## Table of band gaps for crystals that contain sulfur

Calculations with DD-RSH-CAM in VASP gave the band gaps of 16 crystals that contain sulfur. The table shows the results. All structures were first relaxed with r2SCAN+D3(BJ). The calculations here used those structures. The mean atomic mass comes from the chemical formula, not from the calculations.

| crystal | structure | band gap (eV) | mean atomic mass (u) |
|---|---|---|---|
| H3C3S | P2_1/c | 3.4 | 10.16 |
| H5C9SClO | P-1 | 3.1 | 11.57 |
| PH2C8SF3 | P-1 | 3.0 | 14.54 |
| H2C9S2N2Cl2 | P-1 | 2.7 | 16.07 |
| CS2 | Pbcn | 5.2 | 25.38 |
| Ga3InS4 | Cm | 2.6 | 56.53 |
| SnS2 | P6_3mc | 2.4 | 60.94 |
| SnS2 | CdI2 type | 2.7 | 60.94 |
| PtSn3S8 | P-3m1 | 2.3 | 67.31 |
| InS | C2/m | 2.0 | 73.44 |
| PtSnS4 | P2/m | 1.8 | 73.67 |
| In4SeS3 | P1 | 1.9 | 79.30 |
| Pt3SnS8 | P-3m1 | 1.4 | 80.04 |
| HfS2 | CdI2 type | 1.9 | 80.87 |
| In4Se3S | P1 | 1.8 | 91.03 |
| Bi2Te2S | R-3m | 0.6 | 141.04 |

In this table, the band gap of CS2 is the largest, at 5.2 eV. That of Bi2Te2S is the smallest, at 0.6 eV. The band gap tends to fall as the mean atomic mass rises. When the mean atomic mass is higher, the band gap is mostly smaller.

CS2 and H5C9SClO break the pattern. The mean atomic mass is 25.38 u for CS2 and 11.57 u for H5C9SClO. The band gap is 5.2 eV for CS2 and 3.1 eV for H5C9SClO, so that of CS2 is larger. A mean band gap of 3.5 eV holds for the 5 crystals that contain carbon. The other crystals have a mean band gap of 1.9 eV.